This table contains calculated volume per atom and density for 11 crystals of space group Pm. Method: PBEsol. Code: Quantum ESPRESSO. Mean atomic masses are derived from the formulas, not from the calculations.

| crystal | volume per atom (Å³) | mean atomic mass (u) | density (g/cm³) |
|---|---|---|---|
| HfTiW2Si4 | 14.9 | 88.30 | 9.87 |
| ZrHfTiNbO8 | 10.9 | 44.87 | 6.84 |
| NiPd2PtSi3Ge | 14.3 | 77.94 | 9.06 |
| Al3In5Sb6As2 | 30.8 | 95.97 | 5.18 |
| ZrTi2PdSi4 | 15.2 | 50.71 | 5.53 |
| BaSrTi2O6 | 12.3 | 41.67 | 5.63 |
| CsRb3Pb4Br12 | 35.1 | 108.85 | 5.15 |
| Al3InPN3 | 13.7 | 33.60 | 4.08 |
| CdAg2Sn | 19.2 | 111.72 | 9.64 |
| Ga2InBAs4 | 21.5 | 70.60 | 5.46 |
| Ga2In2SbAs3 | 26.9 | 89.45 | 5.53 |

- Of the crystals listed, CsRb3Pb4Br12 has the largest volume per atom (35.1 Å³) and ZrHfTiNbO8 the smallest (10.9 Å³).
- A higher mean atomic mass mostly goes with a larger volume per atom in these crystals.
- The trend does not hold for HfTiW2Si4 relative to Ga2InBAs4: mean atomic mass 88.30 u against 70.60 u, volume per atom 14.9 Å³ against 21.5 Å³. The crystal with the higher mean atomic mass thus has the smaller volume per atom.
- Another exception concerns ZrHfTiNbO8 and Al3InPN3. Although ZrHfTiNbO8 has a higher mean atomic mass than Al3InPN3 (44.87 u against 33.60 u), its volume per atom is smaller: 10.9 Å³ against 13.7 Å³.
- Within the table, the 4 crystals that contain titanium show a mean volume per atom of 13.3 Å³, compared with 23.1 Å³ for those that do not.